The table below lists net spin moment per atom and density of states near the Fermi level for 10 crystals that contain sulfur, calculated with PBEsol in FLEUR MaX-R8.1. The structures used here come from earlier relaxations with PBE.

| crystal | structure | net moment per atom (μB) | DOS within 0.2 eV of the Fermi level (states/eV per atom) |
|---|---|---|---|
| HoS | rock salt | 1.7 | 8.094 |
| ErS | NiAs type | 1.1 | 7.734 |
| ErS | rock salt | 1.1 | 7.492 |
| NdS | rock salt | 1.8 | 7.186 |
| Co2SO | R-3m | 0.0 | 1.785 |
| TiS | zinc blende | 0.3 | 1.376 |
| V2SeS | P-6m2 | 0.9 | 0.866 |
| TiCrS2 | P-3m1 | 0.8 | 0.790 |
| CaNiSO | Pmmm | 0.2 | 0.559 |
| VSi2BiS2 | P4mm | 0.1 | 0.544 |

NdS has the largest net spin moment per atom here, at 1.8 μB, and Co2SO the smallest, at 0.0 μB. Broadly, a larger net spin moment per atom comes with a higher density of states near the Fermi level in this table, although the pattern is not strict. TiCrS2 and Co2SO go against this tendency. TiCrS2 has the larger net spin moment per atom (0.8 μB against 0.0 μB), yet its density of states near the Fermi level is lower (0.790 states/eV per atom against 1.785 states/eV per atom).